A survey of gap between filled and empty levels and change in volume per atom in point defects in crystals that contain caesium

The table below lists the calculated gap between filled and empty levels and change in volume per atom of 8 point defects in crystals that contain caesium, obtained with r2SCAN in the unnamed code.

| crystal | crystal structure | defect | gap between filled and empty levels (eV) | change in volume (%) |
|---|---|---|---|---|
| Cs4Au6S5 | P31m | 12.5% Ba | 0.000 | -2.9 |
| Cs2MnTe2 | C2/c | Ag-doped, cell of 30 atoms | 0.068 | 0.3 |
| CsAg3S2 | C2/m | As-doped, cell of 36 atoms | 0.000 | 0.5 |
| Cs2YAgF6 | Fm-3m | Au-doped, cell of 40 atoms | 2.431 | 0.7 |
| Cs2PdC2 | P-3m1 | B-doped, cell of 30 atoms | 0.000 | 1.4 |
| Cs2CuAuO2 | C2/m | Pb-doped, cell of 36 atoms | 0.000 | 2.0 |
| Cs2RbF3 | Fmmm | Se-doped, −1.2% biaxial strain in the (110) plane, cell of 30 atoms | 0.942 | 2.5 |
| Cs2O | Pnnm | Cl-doped, cell of 24 atoms | 0.000 | 13.5 |

The largest change in volume per atom in the table belongs to Cl-doped Cs2O (13.5 %), and the smallest to Cs4Au6S5 with 12.5% Ba (-2.9 %). Knowing the change in volume per atom of a crystal here tells us little about its gap between filled and empty levels.